Results for crystals of space group Pmn2_1: density of states near the Fermi level and volume per atom

Each of the 11 crystals of space group Pmn2_1 in the table has its density of states near the Fermi level and volume per atom listed, as calculated with PBEsol in the unnamed code.

| crystal | DOS within 0.2 eV of the Fermi level (states/eV per atom) | volume per atom (Å³) |
|---|---|---|
| AgIrSi2 | 0.34 | 15.11 |
| TiNiSi2 | 0.38 | 12.69 |
| CoPtSi2 | 0.20 | 13.17 |
| Pt2SiGe | 0.24 | 15.53 |
| GePb2C | 0.15 | 24.30 |
| MnCoSeC | 0.47 | 12.00 |
| GeSn2C | 0.09 | 21.37 |
| ZrNiSi2 | 0.30 | 14.04 |
| HfNiSi2 | 0.29 | 13.79 |
| GaNiPdAs | 0.31 | 14.62 |
| CoNiSi2 | 0.33 | 11.59 |

In most pairs, the crystal with the larger volume per atom has the lower density of states near the Fermi level. An exception appears with AgIrSi2 (volume per atom 15.11 Å³, density of states near the Fermi level 0.34 states/eV per atom) and CoPtSi2 (volume per atom 13.17 Å³, density of states near the Fermi level 0.20 states/eV per atom): the crystal with the larger volume per atom, AgIrSi2, has the higher density of states near the Fermi level. A mean density of states near the Fermi level of 0.16 states/eV per atom holds for the 3 crystals that contain germanium, compared with 0.33 states/eV per atom for the others.